# Computed band gap, effective hole mass, volume per atom and effective electron mass of crystals that contain gallium

The values of band gap, effective hole mass, volume per atom and effective electron mass in the table come from PBE calculations in VASP on 6 crystals that contain gallium.

| crystal | band gap (eV) | hole mass (mₑ) | volume per atom (Å³) | electron mass (mₑ) |
|---|---|---|---|---|
| ScGaCu2O4 (P-31m) | 1.429 | 2.31 | 12.283 | 0.60 |
| GaInAg2S4 (I-4) | 0.622 | 0.31 | 23.637 | 0.11 |
| Al5GaSb5P (Pm) | 0.442 | 0.15 | 28.434 | 0.11 |
| Al5GaSb2As4 (Pmm2) | 1.001 | 0.20 | 25.622 | 0.09 |
| Ga5AsP4 (Cm) | 1.228 | 0.17 | 21.405 | 0.08 |
| Al2Ga3As5 (I-4m2) | 0.725 | 0.12 | 23.684 | 0.05 |

Of all entries, ScGaCu2O4 has the largest band gap, at 1.429 eV, and Al5GaSb5P has the smallest, at 0.442 eV. Where the band gap is larger, the volume per atom is usually smaller. One exception involves Al5GaSb2As4 and GaInAg2S4. The band gap of Al5GaSb2As4 is larger (1.001 eV against 0.622 eV), but its volume per atom is larger (25.622 Å³ against 23.637 Å³). Averaged over the 3 crystals that contain aluminium, the band gap comes to 0.723 eV, against 1.093 eV for the rest.